# Calculated work function and mean nearest-neighbour distance of films with (110) faces that contain copper

The following table summarises work function and mean nearest-neighbour distance for 17 films with (110) faces that contain copper. The values were computed in VASP 6.6.1 at the PBE level.

| crystal | crystal structure | film | work function (eV) | mean nearest-neighbour distance (Å) |
|---|---|---|---|---|
| LuInCu2(110) | Heusler | 9.3 Å | 3.87 | 2.8009 |
| Zr2CuOs(110) | P4/mmm | 9.2 Å | 3.96 | 2.7405 |
| MnAlInCu(110) | P4mm | 6.3 Å | 4.38 | 2.6250 |
| NiCuAgSn(110) | F-43m | 4.4 Å | 4.20 | 2.6177 |
| Al2InTlCu2(110) | – | 9 Å, Tl at the surface | 4.19 | 2.6129 |
| ZnCu(110) | CsCl type | 6.3 Å | 4.57 | 2.5514 |
| Al2GaInCu2(110) | – | 9 Å, Ga at the surface | 4.26 | 2.5213 |
| AlInCu(110) | – | 8 Å, In at the surface | 4.17 | 2.5147 |
| Al4CuPt(110) | Cmme | 6.7 Å | 4.43 | 2.5126 |
| AlNiCu(110) | Imm2 | 10.5 Å | 4.77 | 2.4695 |
| TiZnNiCu(110) | P4mm | 4.3 Å | 4.21 | 2.4553 |
| ZnNi2Cu(110) | Heusler | 6.1 Å | 4.78 | 2.4451 |
| AlCuRu(110) | – | 8 Å, Ru at the surface | 4.82 | 2.4375 |
| NiCu2(110) | C2/m | 4.9 Å | 4.56 | 2.4359 |
| NiCu(110) | C2/m | 7.2 Å | 4.40 | 2.4152 |
| TiCoCu2(110) | Pmmm | 8.7 Å | 4.45 | 2.4101 |
| CoNi2Cu(110) | P4mm | 3.5 Å | 4.80 | 2.3909 |

- For LuInCu2(110), a mean nearest-neighbour distance of 2.8009 Å is obtained, the largest in the table. The smallest, 2.3909 Å, is obtained for CoNi2Cu(110).
- On the whole, the work function is smaller where the mean nearest-neighbour distance is larger, although the tendency is not strict.
- One departure from this is found for MnAlInCu(110) compared with AlInCu(110). The mean nearest-neighbour distance is larger for MnAlInCu(110) (2.6250 Å against 2.5147 Å), but the work function is larger (4.38 eV against 4.17 eV).